For 13 crystals that contain titanium, the volume per atom, net spin moment per atom and formation energy were calculated with PBE using VASP 6.6.1, and the results are collected in the table below. The mean atomic mass is derived from the formula alone and is included for reference.

| crystal | structure | volume per atom (Å³) | net moment per atom (μB) | mean atomic mass (u) | formation energy (eV/atom) |
|---|---|---|---|---|---|
| Ti9V4Si | P6_3/mmc | 16.27 | 0.000 | 47.33 | -0.092 |
| TiFeO3 | R3m | 14.05 | 0.000 | 30.34 | -1.777 |
| Ti3VNi2 | Fd-3m | 14.36 | 0.000 | 51.99 | -0.240 |
| Ti4Ga2Ni7 | Pbam | 13.08 | 0.000 | 57.06 | -0.393 |
| Ti3Al4Fe4 | Immm | 14.09 | 0.014 | 43.17 | -0.162 |
| Y2TiCuO6 | P2_1/m | 11.65 | 0.031 | 38.52 | -2.825 |
| Ti3Be2FeC | Fd-3m | 11.72 | 0.035 | 32.78 | -0.394 |
| TiCoNiCu | P4mm | 12.23 | 0.071 | 57.26 | -0.241 |
| Ti5MnSn5 | Immm | 19.60 | 0.134 | 80.71 | -0.231 |
| CeTi2Ga2Sb | P4mm | 21.64 | 0.150 | 82.84 | -0.285 |
| TiNbV2O8 | Pm | 10.84 | 0.250 | 30.89 | -2.620 |
| Mg2TiMnO6 | P4/mmm | 10.76 | 0.305 | 24.74 | -2.124 |
| YTiCo11 | Imm2 | 12.45 | 1.152 | 60.39 | -0.136 |

There is a broad tendency for a higher formation energy to go with a larger volume per atom. YTiCo11 and CeTi2Ga2Sb go against this tendency. YTiCo11 has the higher formation energy (-0.136 eV/atom against -0.285 eV/atom), yet its volume per atom is smaller (12.45 Å³ against 21.64 Å³). For the 4 entries that contain oxygen, the mean volume per atom comes to 11.82 Å³. For all other entries it is 15.05 Å³.